The table collects calculated formation energy and mean nearest-neighbour distance for 10 crystals that contain zirconium. The method was LDA, and the program SIESTA.

| crystal | structure | formation energy (eV/atom) | mean nearest-neighbour distance (Å) |
|---|---|---|---|
| ZrHf2PtS8 | P-1 | -1.3986 | 2.4582 |
| ZrSn2 | Cmcm | -0.4920 | 2.9442 |
| PbZrO3 | Amm2 | -2.8731 | 2.0966 |
| ZrPt3Te3Se5 | P3m1 | -0.5533 | 2.6241 |
| Zr3Ta3Ge2C4 | P3m1 | 0.0068 | 2.1471 |
| Zr2CN | Pmmn | -1.7472 | 2.2830 |
| PbZrO3 | R3m | -2.8756 | 2.1072 |
| ZrTe3 | P2_1/m | -0.7320 | 2.9025 |
| ZrTaC2 | C2/m | -0.8858 | 2.2230 |
| ZrHfTiMoO8 | P2 | -3.3580 | 1.9701 |

As a rule, though not always, the crystals whose mean nearest-neighbour distance is larger are also those whose formation energy is higher. Compare ZrHf2PtS8 with Zr3Ta3Ge2C4. The mean nearest-neighbour distance of ZrHf2PtS8 is 2.4582 Å, that of Zr3Ta3Ge2C4 2.1471 Å, and yet the formation energy of ZrHf2PtS8 (-1.3986 eV/atom) is lower than that of Zr3Ta3Ge2C4 (0.0068 eV/atom). Looking down the column for formation energy, we find the highest value for Zr3Ta3Ge2C4 (0.0068 eV/atom) and the lowest for ZrHfTiMoO8 (-3.3580 eV/atom).